## Calculated density of states near the Fermi level and maximum atomic spin moment of point defects in crystals that contain manganese

Below, 9 point defects in crystals that contain manganese are compared by their density of states near the Fermi level and maximum atomic spin moment. Every entry is a calculated result, obtained with r2SCAN in VASP.

```
crystal     crystal structure                                                      defect  DOS within 0.4 eV of the Fermi level (states/eV per atom)  max. spin moment of an atom (μB)
Mn3Al10              P6_3/mmc                 middle pair of Ga dopants, cell of 26 atoms                                                      0.397                              2.13
MnAl                   P4/mmm                                  Cd-doped, cell of 32 atoms                                                      0.556                              3.03
MnAl4Ni3               P4/mmm                                                      25% Ge                                                      0.419                              3.13
Mn2AlGaSn2               P4mm  Sn vacancy (next to 4 Al, 1 Ga and 4 Mn), cell of 23 atoms                                                      0.482                              3.55
MnZnNi6                P4/mmm                  Ni vacancy (site 2 of 2), cell of 31 atoms                                                      0.759                              3.67
MnNiSb           half-Heusler                                Mn vacancy, cell of 23 atoms                                                      0.427                              3.94
MnPd                CsCl type                                Mn vacancy, cell of 31 atoms                                                      0.429                              4.19
MnAuSb           half-Heusler                                                      25% Co                                                      0.677                              4.35
MnAuSn           half-Heusler                                Sn vacancy, cell of 23 atoms                                                      0.310                              4.35
```

The 4 crystals that contain aluminium have a mean maximum atomic spin moment of 2.96 μB. For the others, the mean is 4.10 μB. Knowing the maximum atomic spin moment of a crystal in this table says little about its density of states near the Fermi level.